Table of volume per atom and band gap for crystals of space group P-3m1

Here are calculated volume per atom and band gap for 8 crystals of space group P-3m1. The calculations were done with LDA in GPAW.

```
crystal   volume per atom (Å³)  band gap (eV)
ZnCd2I6                   32.3            1.6
Al2SeS                    22.4            1.1
WMoSe4                    19.4            0.7
CaMg2Sb2                  26.7            0.6
Sc3Rh2Ru                  15.6            0.0
TiMo3N4                    9.5            0.0
AlAuTe2                   23.3            0.0
HfTiS4                    19.0            0.0
```

Crystals with a larger volume per atom mostly have a larger band gap as well, though not in every case. One exception is CaMg2Sb2: its volume per atom is larger than that of Al2SeS (26.7 Å³ against 22.4 Å³), yet its band gap is smaller (0.6 eV against 1.1 eV).